Take 13 crystals that contain zinc. Their mean nearest-neighbour distance and density were worked out with PBE in VASP, and that is what the table shows. Unlike the other columns, the mean atomic mass follows from the formula alone. With PBE, volumes usually come out slightly larger than measured, which makes the densities slightly too low.

```
crystal,mean atomic mass (u),mean nearest-neighbour distance (Å),density (g/cm³)
ZnCd3 (Cu3Au type),100.65,3.10,7.948
Mg6ZnSn (P4/mmm),41.24,3.08,3.174
ZnCd2Te3 (P-3m1),112.17,2.98,6.861
Mg2ZnCdAgAu (P3m1),88.54,2.79,7.798
Zn2Hg2Te2SeS (Pm),112.27,2.60,6.426
Zn2Be (Amm2),46.59,2.52,6.117
ZnHg4S5 (R3m),102.80,2.52,6.672
ZnCdGe2As4 (I-4),77.84,2.51,5.168
ZnS3 (P-4m2),40.39,2.37,3.646
ZnSnN2 (P3m1),53.03,2.07,6.247
MgZn7O8 (R3m),38.12,2.00,5.118
MgZn2O3 (I-4m2),33.84,2.00,4.564
ZnCu2O3 (Pmmn),40.08,1.96,6.128
```

The mean nearest-neighbour distance and the mean atomic mass go the same way on the whole, in that the larger the one, the higher the other, as a rule rather than without fail. The tendency does not hold for every pair. Mg6ZnSn has the larger mean nearest-neighbour distance (3.08 Å against 2.52 Å for ZnHg4S5), yet its mean atomic mass of 41.24 u is lower than that of ZnHg4S5, at 102.80 u. Of all the crystals here, the mean nearest-neighbour distance is largest for ZnCd3 (3.10 Å) and smallest for ZnCu2O3 (1.96 Å). For ZnCd3 and Mg6ZnSn the mean nearest-neighbour distance barely differs (3.10 Å, 3.08 Å), whereas the mean atomic mass clearly does (100.65 u, 41.24 u).